For 12 point defects in crystals that contain germanium, the maximum shift of a host atom and defect formation energy were calculated with SevenNet-l3i5, using SevenNet. The results are gathered in the table below.

```
crystal,crystal structure,defect,max. shift of a host atom (Å),defect formation energy (eV)
Si9Ge,R3m,"Ge-on-Si antisite (site 3 of 9), cell of 30 atoms",0.04,0.02
SiGe9,I-4,"Ge-on-Si antisite, cell of 40 atoms",0.06,0.02
Si2Ge3SnN8,C2,"Ge-on-Si antisite, cell of 28 atoms",0.10,2.38
GeTe,R3m,"Ge vacancy, cell of 31 atoms",0.12,0.05
WSiGe,I4mm,"Ge vacancy, cell of 26 atoms",0.14,0.77
Si3Ge3N8,P-6,"Li interstitial, cell of 29 atoms",0.17,-0.57
Si2Ge3Sn,P3m1,"Si-on-Sn antisite (site 1 of 2), cell of 36 atoms",0.25,-0.07
Si5Ge,C2/m,"H interstitial, cell of 25 atoms",0.40,0.97
Ge,P6_3/mmc,"O interstitial, cell of 37 atoms",0.41,-1.09
Ge5C,I-4m2,"Ge vacancy (site 1 of 3), cell of 29 atoms",0.51,0.09
Si7Ge,P-4m2,"Ge interstitial, −3% biaxial strain in the (001) plane, cell of 33 atoms",1.32,3.39
Si4Ge3Sn4C5,Pm,"Si vacancy (site 2 of 4), cell of 31 atoms",2.40,0.90
```

The maximum shift of a host atom of the Si vacancy in Si4Ge3Sn4C5, 2.40 Å, is the largest in the table, while that of the Ge-on-Si antisite in Si9Ge, 0.04 Å, is the smallest. In this table the maximum shift of a host atom and the defect formation energy show no clear relation to each other. Here we consider neutral defects only, and the energies assume that atoms are exchanged with the pure elements.